Films with (10-10) faces: calculated surface energy and mean nearest-neighbour distance

I ran PET-OMAD-S calculations in UPET 0.3.1 for 10 films with (10-10) faces, and the table below gives the surface energy and mean nearest-neighbour distance that came out of them.

```
crystal         crystal structure    film  surface energy (J/m²)  mean nearest-neighbour distance (Å)
ZrTe(10-10)             NiAs type   6.4 Å                  0.626                               2.8894
LiAuSn(10-10)            P6_3/mmc   4.1 Å                  1.008                               2.7418
LiAuSn2(10-10)              P-3m1  11.2 Å                  0.658                               2.6872
Pd2Ge(10-10)                P-62m  11.6 Å                  1.478                               2.4920
In2S3(10-10)                 R-3c   7.6 Å                  0.311                               2.4766
Fe(10-10)                     hcp  17.0 Å                  3.260                               2.3653
AlP(10-10)               wurtzite  16.7 Å                  0.898                               2.3393
MgO(10-10)               P6_3/mmc  18.1 Å                  1.162                               2.0035
Ti2CN(10-10)                 R-3m   3.5 Å                  3.018                               1.9897
BN(10-10)                wurtzite   4.4 Å                  0.194                               1.4169
```

ZrTe(10-10) comes out with the largest mean nearest-neighbour distance in the table (2.8894 Å), and BN(10-10) with the smallest mean nearest-neighbour distance (1.4169 Å). Between the mean nearest-neighbour distance and the surface energy I can see no clear relation in this table. MgO(10-10) and Ti2CN(10-10) have nearly the same mean nearest-neighbour distance, 2.0035 Å and 1.9897 Å, yet their surface energies differ clearly, at 1.162 J/m² and 3.018 J/m².